### Band gap and surface energy of films that contain zinc

This table gives calculated band gap and surface energy for 7 films that contain zinc. The calculations used PBEsol and were run in the unnamed plane-wave code.

| crystal | crystal structure | film | band gap (eV) | surface energy (J/m²) |
|---|---|---|---|---|
| Mg3Zn2O5(100) | C2/m | 4.3 Å | 0.00 | 2.61 |
| Sr3Zn4Sb4(110) | Immm | 6.6 Å | 0.00 | 0.37 |
| MgZn2Cd3O6(10-10) | P31m | 15.2 Å | 0.73 | 0.72 |
| MgZnSe2(10-10) | R-3m | 5.5 Å | 0.84 | 0.45 |
| CaZnO2(11-20) | R-3m | 4.8 Å | 1.01 | 1.51 |
| ZnAlNO(100) | Pca2_1 | 5.5 Å | 2.12 | 1.40 |
| ZnS(11-20) | R3m | 3.8 Å | 2.98 | 0.42 |

There is no obvious link between the surface energy and the band gap here. The highest surface energy belongs to Mg3Zn2O5(100) (2.61 J/m²), the lowest surface energy to Sr3Zn4Sb4(110) (0.37 J/m²).